For 20 crystals that contain nitrogen I calculated the minimum direct gaps with HSE06, using VASP 6.6.1. The results are in the table below. Mean atomic masses are not from the calculations but from the formulas.

| crystal | structure | minimum direct gap (eV) | mean atomic mass (u) |
|---|---|---|---|
| NbAuN2 | R-3m | 0.76 | 79.47 |
| La2SeNF | C2/m | 3.30 | 77.96 |
| Y2TaN3O | Immm | 1.17 | 59.54 |
| AlGa4P4N | R3m | 0.93 | 44.38 |
| Sc2InN3 | C2/c | 2.61 | 41.13 |
| Ge3N4 | P6_3/m | 3.84 | 39.13 |
| Sc3InN4 | Cmmm | 1.85 | 38.21 |
| Al3Ga2InN6 | P3m1 | 2.61 | 34.94 |
| Sc2GaN3 | C2/c | 2.59 | 33.61 |
| GeN2 | Pa-3 | 4.56 | 33.55 |
| Y3Si5N9O | Pbcm | 4.36 | 30.51 |
| Al2GaN3 | Imm2 | 4.64 | 27.62 |
| Sc2AlN3 | C2/c | 2.78 | 26.49 |
| MgTiN2 | R-3m | 2.59 | 25.05 |
| ScAlN2 | P4/mmm | 1.82 | 24.99 |
| ScAl3N4 | P-43m | 4.91 | 22.74 |
| AlB2N3 | P-4m2 | 4.71 | 15.10 |
| BeCN2 | I-42d | 5.19 | 12.26 |
| LiN3 | C2/m | 5.56 | 12.24 |
| HC2N3 | Cmc2_1 | 6.49 | 11.18 |

On the whole, mean atomic mass falls as minimum direct gap rises in this table, with some exceptions. Ge3N4 does not fit the trend. Compared with ScAlN2, its minimum direct gap is larger (3.84 eV against 1.82 eV), while its mean atomic mass is higher (39.13 u against 24.99 u). A further case is La2SeNF compared with Sc3InN4. Its minimum direct gap is larger (3.30 eV versus 1.85 eV), and still the mean atomic mass comes out higher for La2SeNF, at 77.96 u against 38.21 u for Sc3InN4. The minimum direct gap along Sc2AlN3 2.78 eV, Sc2GaN3 2.59 eV, Sc2InN3 2.61 eV, where one element moves down its group, goes up at some steps and down at others.